## Maximum atomic spin moment and gap between filled and empty levels across point defects in crystals that contain silicon

We calculated the maximum atomic spin moment and gap between filled and empty levels of 6 point defects in crystals that contain silicon. The method was PW91, and the runs were done in GPAW 26.7.0. One point on the geometry. The structures come from an earlier relaxation with PBEsol.

\begin{tabular}{lrrrr}
\hline
crystal & crystal structure & defect & max. spin moment of an atom (μB) & gap between filled and empty levels (eV) \\
\hline
Si3GeO8 & C2 & Si vacancy (site 1 of 2), cell of 23 atoms & 0.6 & 1.089 \\
Si2SnO6 & C2 & Sn vacancy, cell of 35 atoms & 0.5 & 0.506 \\
Si2GeN4 & Pm & 6.25\% C & 0.2 & 0.411 \\
SiO2 & P3\_221 & 16.7\% B & 0.2 & 0.046 \\
Si3N4 & I-43d & N vacancy, cell of 27 atoms & 0.1 & 0.000 \\
SiGeSn2O8 & Cmm2 & Sn vacancy (site 2 of 2), cell of 23 atoms & 0.4 & 0.000 \\
\hline
\end{tabular}

Now compare the maximum atomic spin moment with the gap between filled and empty levels. Crystals whose maximum atomic spin moment is larger mostly have a larger gap between filled and empty levels too. This is a tendency, not a strict rule. Compare the Sn vacancy in SiGeSn2O8 with Si2GeN4 with 6.25% C. The maximum atomic spin moment is 0.4 μB for the Sn vacancy in SiGeSn2O8 and 0.2 μB for Si2GeN4 with 6.25% C. The gap between filled and empty levels is 0.000 eV for the Sn vacancy in SiGeSn2O8 and 0.411 eV for Si2GeN4 with 6.25% C. So here the trend breaks, since the gap between filled and empty levels of the Sn vacancy in SiGeSn2O8 is smaller.